This table holds calculated shear modulus and formation energy for 9 crystals that contain nickel. The method is PET-OMat-S, the program UPET.

| crystal | structure | shear modulus (GPa) | formation energy (eV/atom) |
|---|---|---|---|
| NiCuTe2 | P-3m1 | 22 | −0.09 |
| NiAg3 | Pnnm | 33 | 0.17 |
| Ni2Pt4Si3 | Amm2 | 54 | −0.63 |
| Cr2Fe2Ni | Fmm2 | 61 | 0.04 |
| MnNiP2 | P-3m1 | 76 | −0.48 |
| Fe2Ni4Pt3 | C2/m | 81 | −0.15 |
| Fe2Ni3Pd2Ru | Pmm2 | 83 | 0.05 |
| V2CoNiSi2 | R3m | 93 | −0.47 |
| NiCu2Ir2Ru3 | C222 | 101 | 0.15 |

The formation energy does not follow the shear modulus in any clear way here. Of all entries, NiCu2Ir2Ru3 has the highest shear modulus (101 GPa) and NiCuTe2 the lowest (22 GPa).